## Fermi velocity, density of states near the Fermi level and density for a set of crystals that contain aluminium

Below are 7 crystals that contain aluminium with their Fermi velocity, density of states near the Fermi level and density, all computed with PBE using GPAW 26.7.0.

```
crystal  structure  mean Fermi velocity (×10⁵ m/s)  DOS within 0.2 eV of the Fermi level (states/eV per atom)  density (g/cm³)
Cr2Al       I4/mmm                           2.604                                                        0.9             5.75
TiAl3       P4/mmm                           3.825                                                        0.8             3.24
TiAl2W      I4/mmm                           4.280                                                        0.5             7.58
Al2Pb       I4/mmm                          11.123                                                        0.5             6.41
AlCu2Ag       P2/m                           9.029                                                        0.3             7.59
AlAg3        Fm-3m                          13.031                                                        0.3             8.47
NbAlC2      P4/mmm                           4.748                                                        0.2             5.64
```

Crystals with a higher density tend to have a higher Fermi velocity. An exception: Cr2Al has a higher density than TiAl3 (5.75 g/cm³ against 3.24 g/cm³), yet its Fermi velocity is lower (2.604 ×10⁵ m/s against 3.825 ×10⁵ m/s). The highest density belongs to AlAg3, at 8.47 g/cm³, and the lowest density to TiAl3, at 3.24 g/cm³. TiAl2W and AlCu2Ag have nearly the same density (7.58 g/cm³ and 7.59 g/cm³) but clearly different Fermi velocities (4.280 ×10⁵ m/s and 9.029 ×10⁵ m/s).